# Gap between filled and empty levels and maximum atomic spin moment in bismuth-doped crystals

For 12 bismuth-doped crystals, the gap between filled and empty levels and maximum atomic spin moment given below were calculated with mBJ using VASP 6.6.1. The calculations use structures relaxed earlier with PBEsol.

| crystal | crystal structure | defect | gap between filled and empty levels (eV) | max. spin moment of an atom (μB) |
|---|---|---|---|---|
| KAlGeO4 | P31c | Bi-doped, cell of 42 atoms | 2.0 | 0.28 |
| CaMgSi2O6 | C2/c | Bi-doped, cell of 40 atoms | 1.9 | 0.41 |
| MgZn2CdS4 | Amm2 | Bi-doped, cell of 32 atoms | 1.1 | 0.37 |
| Mg2GeSnO6 | R3 | Bi-doped, cell of 40 atoms | 0.9 | 0.19 |
| Zn4SeS3 | Pmm2 | Bi-doped, cell of 32 atoms | 0.7 | 0.48 |
| ZrHf3O8 | I-42m | Bi-doped, cell of 24 atoms | 0.7 | 0.17 |
| Si3Ge3N8 | R3 | Bi-doped, cell of 28 atoms | 0.6 | 0.26 |
| Si5GeN8 | I-4 | Bi-doped, cell of 28 atoms | 0.5 | 0.18 |
| Ge3N4 | P6_3/m | Bi-doped, cell of 28 atoms | 0.3 | 0.22 |
| ZnCd5Se6 | R3 | Bi-doped, cell of 24 atoms | 0.3 | 0.38 |
| CdZnS2 | P3m1 | Bi-doped, cell of 36 atoms | 0.0 | 0.49 |
| MgO | rock salt | Bi-doped, cell of 32 atoms | 0.0 | 0.31 |

No consistent connection between gap between filled and empty levels and maximum atomic spin moment appears in the table. Bi-doped CdZnS2 has the largest maximum atomic spin moment in the table, at 0.49 μB, and Bi-doped ZrHf3O8 the smallest, at 0.17 μB.